The table lists density, lattice parameter c and mean nearest-neighbour distance for 13 crystals of space group Pmm2 that contain nitrogen, calculated with PBE+D3(BJ) in Quantum ESPRESSO.

| crystal | density (g/cm³) | c (Å) | mean nearest-neighbour distance (Å) |
|---|---|---|---|
| AlGaIn2N4 | 6.14 | 6.1753 | 2.044 |
| AlIn3N4 | 6.24 | 6.1791 | 1.988 |
| Ga3AlN4 | 4.81 | 5.5487 | 1.842 |
| AlGaP2N4 | 4.04 | 6.5266 | 1.830 |
| AlP3N4 | 3.22 | 4.5834 | 1.727 |
| AlGaB2N4 | 3.69 | 5.0827 | 1.688 |
| InB3P2N2 | 3.44 | 5.6119 | 1.649 |
| GaB3P2N2 | 2.95 | 5.3544 | 1.614 |
| AlB3P2N2 | 2.35 | 5.3482 | 1.610 |
| GaB3PN3 | 3.08 | 5.0448 | 1.552 |
| B7SbN8 | 3.20 | 4.7677 | 1.508 |
| B3SbN4 | 3.31 | 6.1721 | 1.483 |
| AlB7N8 | 2.29 | 4.5297 | 1.476 |

Crystals with a higher density mostly have a larger mean nearest-neighbour distance as well. The tendency does not hold for B3SbN4 and GaB3P2N2. The density of B3SbN4 is higher, at 3.31 g/cm³ against 2.95 g/cm³, but its mean nearest-neighbour distance is smaller: 1.483 Å against 1.614 Å. The mean nearest-neighbour distance ranges from 1.476 Å for AlB7N8 up to 2.044 Å for AlGaIn2N4.